**Crystals of space group P3m1: calculated elastic constant C12, elastic constant C33, minimum optical phonon frequency and mean nearest-neighbour distance**

We calculate the elastic constant C12, elastic constant C33, minimum optical phonon frequency and mean nearest-neighbour distance of 13 crystals of space group P3m1 with PET-OMAD-S in UPET, and the table below gives the results.

| crystal | C12 (GPa) | C33 (GPa) | min. optical phonon at Γ (cm⁻¹) | mean nearest-neighbour distance (Å) |
|---|---|---|---|---|
| GaB2SbN2 | 782.10 | 333.03 | 69 | 1.6808 |
| VAlC2 | 217.04 | 310.52 | 148 | 1.9686 |
| BaGaSiH | 29.93 | 60.86 | 113 | 2.1268 |
| Zr2TaC2N | 131.84 | 396.01 | 112 | 2.2448 |
| Ga2BAs3 | 47.96 | 174.85 | 54 | 2.2577 |
| AlGa2BAs4 | 50.74 | 176.18 | 49 | 2.3093 |
| AlGa3P4 | 54.61 | 165.12 | 59 | 2.3556 |
| InB2Sb3 | 34.35 | 80.94 | 35 | 2.3885 |
| Ga2SbP | 43.44 | 136.22 | 52 | 2.4332 |
| GaIn2P3 | 45.01 | 133.87 | 49 | 2.4492 |
| AlGa2Sb3 | 30.10 | 97.02 | 41 | 2.6489 |
| InCuAu2Sb | 94.39 | 130.17 | 43 | 2.7045 |
| MgHgTe2 | 34.17 | 60.83 | 21 | 2.7991 |

Of all entries, MgHgTe2 shows the largest mean nearest-neighbour distance (2.7991 Å) and GaB2SbN2 the smallest mean nearest-neighbour distance (1.6808 Å). As a tendency, the table pairs a larger mean nearest-neighbour distance with a lower minimum optical phonon frequency. BaGaSiH and GaB2SbN2 go against this tendency. The mean nearest-neighbour distance of BaGaSiH is larger (2.1268 Å against 1.6808 Å), yet its minimum optical phonon frequency is higher (113 cm⁻¹ against 69 cm⁻¹). Zr2TaC2N and Ga2BAs3 have nearly the same mean nearest-neighbour distance (2.2448 Å and 2.2577 Å), but clearly different values of minimum optical phonon frequency: 112 cm⁻¹ and 54 cm⁻¹.

These calculations leave open whether every crystal here can be made. Some of them exist only on paper.